# Calculated values of band gap and lattice parameter c for crystals with the wurtzite structure

The table lists the band gap and lattice parameter c of 7 crystals with the wurtzite structure, calculated with RPBE+D3 in VASP.

| crystal | band gap (eV) | c (Å) |
|---|---|---|
| AlN | 4.2 | 5.005 |
| AlP | 2.0 | 6.357 |
| AlAs | 1.8 | 6.618 |
| CdS | 1.3 | 6.760 |
| AlSb | 1.0 | 7.198 |
| CdTe | 0.8 | 7.606 |
| CdSe | 0.8 | 7.078 |

The largest lattice parameter c in the table belonged to CdTe (7.606 Å), the smallest to AlN (5.005 Å). Where the band gap was larger, the lattice parameter c was usually smaller. AlSb and CdSe went against this tendency. AlSb had the larger band gap (1.0 eV against 0.8 eV), yet its lattice parameter c (7.198 Å) was larger than that of CdSe (7.078 Å). Down one group of the periodic table, the lattice parameter c rose steadily: AlN 5.005 Å, AlP 6.357 Å, AlAs 6.618 Å, AlSb 7.198 Å.